Electronic permittivity, birefringence and formation energy across a set of crystals that contain aluminium

For 6 crystals that contain aluminium, the table gives electronic permittivity, birefringence and formation energy as calculated with r2SCAN in the unnamed plane-wave code.

| crystal | electronic relative permittivity | birefringence, extraordinary less ordinary index | formation energy (eV/atom) |
|---|---|---|---|
| NaMg2AlTe4 (I-42m) | 5.014 | 0.0230 | −0.93 |
| Al5InN6 (P31m) | 4.616 | 0.0471 | −1.36 |
| LiAlS2 (P6_3/mmc) | 4.538 | −0.2764 | −1.23 |
| Ca2AlAgS4 (I-42m) | 4.250 | −0.0739 | −1.53 |
| LaYAl2O6 (R32) | 4.163 | −0.0329 | −3.60 |
| SrAlGaGe2O8 (P3) | 2.733 | −0.0021 | −2.42 |

- NaMg2AlTe4 shows the highest formation energy here (−0.93 eV/atom), LaYAl2O6 the lowest (−3.60 eV/atom).
- In most cases, the electronic permittivity is higher where the formation energy is higher.
- Against the trend, the electronic permittivity of LiAlS2 (4.538) is lower than that of Al5InN6 (4.616), even though the formation energy of LiAlS2 is higher, −1.23 eV/atom against −1.36 eV/atom.